The net spin moment per atom and density of states near the Fermi level of some films with (101) faces

For 7 films with (101) faces, we worked out the net spin moment per atom and density of states near the Fermi level. The method was r2SCAN, and the program was VASP. The table shows the values. Before these calculations, the structures had been relaxed with a different method, PBE.

\begin{tabular}{lrrrr}
\hline
crystal & crystal structure & film & net moment per atom (μB) & DOS within 0.2 eV of the Fermi level (states/eV per atom) \\
\hline
SrFe2As2(101) & I4/mmm & 3.8 Å & 1.05 & 0.320 \\
SrFe2BiAs(101) & – & 8 Å, Bi at the surface & 1.07 & 0.529 \\
CaFe2SbP(101) & – & 7 Å, Sb at the surface & 0.92 & 0.609 \\
KNi2S2(101) & I4/mmm & 11.0 Å & 0.39 & 0.614 \\
CaFe2AsP(101) & – & 7 Å, As at the surface & 0.88 & 0.623 \\
SrCo2As2(101) & I4/mmm & 3.8 Å & 0.65 & 0.625 \\
CaCo2As2(101) & I4/mmm & 3.7 Å & 0.58 & 0.632 \\
\hline
\end{tabular}

Crystals with a higher density of states near the Fermi level mostly have a smaller net spin moment per atom. This is a trend, not a strict rule. Compare SrCo2As2(101) with KNi2S2(101). The density of states near the Fermi level is higher for SrCo2As2(101) (0.625 states/eV per atom) than for KNi2S2(101) (0.614 states/eV per atom). But the net spin moment per atom of SrCo2As2(101) (0.65 μB) is larger than that of KNi2S2(101) (0.39 μB). SrFe2BiAs(101) has the largest net spin moment per atom in the table, at 1.07 μB. KNi2S2(101) has the smallest net spin moment per atom, at 0.39 μB.